### Table of ionisation energy, band gap and electron affinity for films with (11-20) faces

The table below lists ionisation energy, band gap and electron affinity for 7 films with (11-20) faces, calculated with HISS+SOC in the unnamed code. Structural relaxation was done separately, with HSE06, before these runs.

| crystal | crystal structure | film | ionisation energy (eV) | band gap (eV) | electron affinity (eV) |
|---|---|---|---|---|---|
| BaNiF6(11-20) | R-3m | 11.0 Å | 11.444 | 4.73 | 6.72 |
| CdSnO3(11-20) | R3c | 8.3 Å | 8.073 | 3.08 | 4.99 |
| GaCdSbSe(11-20) | R3m | 6.5 Å | 5.653 | 1.63 | 4.02 |
| ScInSe2(11-20) | R3m | 7.6 Å | 5.210 | 1.35 | 3.86 |
| InBiO3(11-20) | R3c | 11.7 Å | 7.251 | 3.98 | 3.28 |
| Zn4CdTeSe4(11-20) | R3m | 4.1 Å | 6.561 | 3.51 | 3.05 |
| Hf2CN4(11-20) | P-3m1 | 3.5 Å | 5.768 | 3.10 | 2.66 |

In most pairs of crystals, the one with the larger band gap also has the higher ionisation energy. The tendency does not hold for Zn4CdTeSe4(11-20) and CdSnO3(11-20). With band gap values of 3.51 eV and 3.08 eV, the ionisation energy of Zn4CdTeSe4(11-20) is lower: 6.561 eV against 8.073 eV. At the top of the ionisation energy range is BaNiF6(11-20) with 11.444 eV. At the bottom is ScInSe2(11-20) with 5.210 eV.